# Sheets that contain zinc: calculated mean nearest-neighbour distance and in-plane Young's modulus

Calculations with PET-OMat-S in UPET supplied the mean nearest-neighbour distance and in-plane Young's modulus shown here for 7 sheets that contain zinc.

```
crystal  mean nearest-neighbour distance (Å)  in-plane Young's modulus (N/m)
ZnS                                    2.248                              44
ZnSnO2                                 2.043                              39
CaZnCl4                                2.547                              25
ZnCl2                                  2.491                              30
ZnCdCl4                                2.526                              26
MgZnCl4                                2.500                              33
ZnO                                    2.016                              59
```

In general, a higher in-plane Young's modulus goes with a smaller mean nearest-neighbour distance in this table. ZnS and ZnSnO2 run against this tendency: ZnS has the higher in-plane Young's modulus of the two (44 N/m against 39 N/m), yet its mean nearest-neighbour distance is larger (2.248 Å against 2.043 Å). CaZnCl4 has the largest mean nearest-neighbour distance in the table, at 2.547 Å, and ZnO the smallest, at 2.016 Å.